## Calculated electron affinity, maximum atomic spin moment and band gap for single layers

For 7 single layers, the table reports the electron affinity, maximum atomic spin moment and band gap. These are calculated values: VASP 6.6.1 was used with HSEsol throughout. Before these calculations, all structures were relaxed with a different method, PBEsol.

```
crystal  electron affinity (eV)  max. spin moment of an atom (μB)  band gap (eV)
MnBi2S4                   4.516                             4.469            1.7
CuF2                      5.253                             0.804            4.7
CrBr3                     4.301                             3.031            3.2
NiI2O8                    6.818                             1.674            2.9
CrI3                      4.242                             3.156            2.1
CrBr2Cl                   4.352                             3.001            3.4
NiCl2O8                   4.622                             1.747            5.3
```

The largest electron affinity in the table belongs to NiI2O8, at 6.818 eV. The smallest belongs to CrI3, at 4.242 eV. Looking at the electron affinity and the maximum atomic spin moment side by side, one tends to fall as the other rises. Compare MnBi2S4 with CrBr3. Although MnBi2S4 has the larger electron affinity (4.516 eV, against 4.301 eV for CrBr3), its maximum atomic spin moment of 4.469 μB is larger than the 3.031 μB of CrBr3.